Crystals that contain chromium: calculated degree of spin polarisation near the Fermi level, density of states near the Fermi level and formation energy

This table holds calculated values, not measured ones: the degree of spin polarisation near the Fermi level, density of states near the Fermi level and formation energy of 21 crystals that contain chromium, obtained with PBE in SIESTA. I did not calculate the mean atomic mass. It comes directly from the chemical formula.

```
crystal              degree of spin polarisation (%)  mean atomic mass (u)  DOS within 0.2 eV of the Fermi level (states/eV per atom)  formation energy (eV/atom)
TaCrN2 (P3m1)                                    0.7                  65.2                                                        0.5                     -0.7903
CrMo3N4 (P2/m)                                   0.8                  49.5                                                        0.5                     -0.6017
TiCrSe2 (P-3m1)                                  2.4                  64.5                                                        0.5                     -0.7228
TiVCrN3 (P3m1)                                   3.3                  32.1                                                        0.5                     -1.3096
Cr2CoPb (Heusler)                                6.2                  92.5                                                        0.8                      0.6780
TiCrN2 (P4/mmm)                                 11.3                  32.0                                                        0.3                     -1.3180
MnCrSe2 (P-3m1)                                 12.8                  66.2                                                        0.5                     -0.3806
VCrO3 (R3)                                      20.3                  30.2                                                        0.7                     -2.1538
Ta2Cr3CN4 (P3m1)                                28.2                  58.6                                                        0.5                     -0.6952
MnCrB8 (C2/m)                                   28.7                  19.3                                                        0.2                     -0.3195
TaCrC2 (R-3m)                                   30.4                  64.2                                                        0.4                     -0.2762
CrNiTe2 (P-3m1)                                 30.6                  91.5                                                        0.7                     -0.0167
HfCrN2 (P-3m1)                                  32.6                  64.6                                                        0.3                     -1.0564
NbCrW3N5 (P3m1)                                 33.0                  76.6                                                        0.6                     -0.5520
Cr3Ga2Fe3C2 (P-4m2)                             35.4                  48.7                                                        0.8                     -0.0332
NaCrWS4 (P2/m)                                  37.8                  55.3                                                        0.3                     -0.8049
Ti2CrNiO6 (R3)                                  61.1                  30.2                                                        0.6                     -2.4266
Cr2GaCo (Heusler)                               66.1                  58.2                                                        1.1                      0.1733
CrCd2O4 (I4/mmm)                                89.9                  48.7                                                        0.3                     -1.3387
Cr3Se4 (C2/m)                                   97.7                  67.4                                                        0.3                     -0.5509
Sr2MnCrO6 (P4/mmm)                              98.5                  37.8                                                        0.4                     -2.4493
```

As far as this table goes, the density of states near the Fermi level does not follow the degree of spin polarisation near the Fermi level in any recognisable way. Of the crystals in the table, 4 contain oxygen. Their mean degree of spin polarisation near the Fermi level is 67.5 %, while the others average 26.9 %.